# Computed values of densities of states near the Fermi level for crystals that contain gold

This table presents the densities of states near the Fermi level of 10 crystals that contain gold. The values were computed with LDA using FLEUR. The crystal structures used in these calculations had previously been relaxed with PBEsol. The mean atomic mass is obtained from the formula, not from the computational results.

```
crystal        structure  DOS within 0.2 eV of the Fermi level (states/eV per atom)  mean atomic mass (u)
Cd4AuRh             I422                                                      0.217                 124.9
InAg7AuSn             Pm                                                      0.310                 118.6
Zr3Au              Pm-3n                                                      1.067                 117.7
Ni3Au3Sn2             Pm                                                      0.481                 125.6
In3Au2Sb             R3m                                                      0.366                 143.4
Al2Cd4AuIr           R3m                                                      0.362                 111.6
CaAuBi      half-Heusler                                                      0.126                 148.7
Sr2AuC              Cmcm                                                      0.704                  96.1
AuPdBi4Sb4          C222                                                      0.538                 162.6
LaAu                Cmcm                                                      0.730                 167.9
```

At the upper end of the range of densities of states near the Fermi level stands Zr3Au with 1.067 states/eV per atom, and at the lower end CaAuBi with 0.126 states/eV per atom. In these data the mean atomic mass shows no consistent dependence on the density of states near the Fermi level. For In3Au2Sb the density of states near the Fermi level is 0.366 states/eV per atom and for Al2Cd4AuIr it is 0.362 states/eV per atom, nearly the same value, but the mean atomic mass is 143.4 u for the former and 111.6 u for the latter.